We tabulate the density, density of states near the Fermi level, Fermi velocity and lattice parameter c for 15 crystals of the WC type. Every entry was calculated. The method is LDA, and the program is GPAW 26.7.0.

| crystal | density (g/cm³) | DOS within 0.2 eV of the Fermi level (states/eV per atom) | mean Fermi velocity (×10⁵ m/s) | c (Å) |
|---|---|---|---|---|
| SiC | 3.8 | 0.284 | 10.8 | 2.55 |
| NbC | 7.9 | 0.780 | 3.8 | 2.84 |
| TaC | 14.5 | 0.781 | 3.9 | 2.84 |
| HfN | 14.0 | 0.732 | 3.5 | 2.86 |
| MoB | 8.1 | 0.891 | 4.3 | 2.96 |
| VS | 5.5 | 0.703 | 3.7 | 3.03 |
| MoP | 7.6 | 0.382 | 6.3 | 3.15 |
| BeAl | 2.4 | 0.394 | 11.3 | 3.94 |
| CuRu | 11.1 | 1.184 | 3.9 | 4.26 |
| NbRu | 10.8 | 1.084 | 4.3 | 4.35 |
| RuMo | 11.7 | 0.886 | 5.2 | 4.36 |
| CoAg | 10.4 | 1.294 | 2.7 | 4.40 |
| TaAl | 10.5 | 0.496 | 5.9 | 4.57 |
| AgPt | 16.5 | 0.384 | 8.8 | 4.70 |
| AgMo | 11.0 | 0.731 | 5.9 | 4.83 |

The Fermi velocity mostly falls as the density of states near the Fermi level grows. A few crystals may break this pattern. Compare NbRu with HfN. The density of states near the Fermi level is higher for NbRu, at 1.084 states/eV per atom against 0.732 states/eV per atom. The Fermi velocity of NbRu, 4.3 ×10⁵ m/s, is nevertheless higher than that of HfN, 3.5 ×10⁵ m/s. RuMo and VS likewise go against the tendency. The density of states near the Fermi level of RuMo (0.886 states/eV per atom) is higher than that of VS (0.703 states/eV per atom). Even so, the Fermi velocity of RuMo (5.2 ×10⁵ m/s) is higher than that of VS (3.7 ×10⁵ m/s). Among the crystals here, 3 contain ruthenium. For these, the density of states near the Fermi level averages 1.051 states/eV per atom. For all others it averages 0.654 states/eV per atom. The density of states near the Fermi level ranges from 0.284 states/eV per atom to 1.294 states/eV per atom. The low end is SiC. The high end is CoAg.